Crystals that contain barium: calculated effective electron mass, band gap and effective hole mass

Calculations with LDA in SIESTA 5.4.2 provide the effective electron mass, band gap and effective hole mass of the 9 crystals that contain barium compiled below. Structural relaxation preceded the calculations and was carried out with PBEsol. The mean atomic mass requires no calculation, since it is fixed by the chemical formula.

```
crystal	structure	electron mass (mₑ)	mean atomic mass (u)	band gap (eV)	hole mass (mₑ)
Ba4NaBi3O	I4/mcm	0.421	135	0.3	0.58
BaSrHf2O6	Cmmm	0.452	68	3.5	1.35
BaSr3Sn2O8	Cm	0.402	55	2.7	5.26
Ba2CaSn3O9	Cmmm	0.160	54	0.8	0.99
Ba2ZrGeO6	Amm2	0.346	53	1.9	1.41
Ba3Zr2Nb2O12	R-3m	0.504	51	2.0	1.32
BaSc2HfO6	Pmc2_1	1.299	50	3.4	1.52
Ba2SrZr2Nb2O12	R-3m	0.559	49	2.0	1.31
BaSr2Zr2Nb2O12	R3m	0.574	46	2.0	1.31
```

In most cases, the effective electron mass is smaller where the mean atomic mass is higher. The tendency does not hold for Ba4NaBi3O relative to Ba2CaSn3O9: with 135 u against 54 u, Ba4NaBi3O has the higher mean atomic mass, but its effective electron mass of 0.421 mₑ is larger than that of Ba2CaSn3O9, 0.160 mₑ. A similar departure occurs for BaSrHf2O6 and Ba2ZrGeO6. Although BaSrHf2O6 has the higher mean atomic mass (68 u, compared with 53 u for Ba2ZrGeO6), the effective electron mass of BaSrHf2O6 is larger, at 0.452 mₑ against 0.346 mₑ. For Ba3Zr2Nb2O12 and BaSc2HfO6, the mean atomic mass is almost the same (51 u versus 50 u), whereas the effective electron mass differs distinctly (0.504 mₑ versus 1.299 mₑ). The effective electron mass of BaSc2HfO6, 1.299 mₑ, is the largest effective electron mass in the set. At the other end lies Ba2CaSn3O9, with 0.160 mₑ.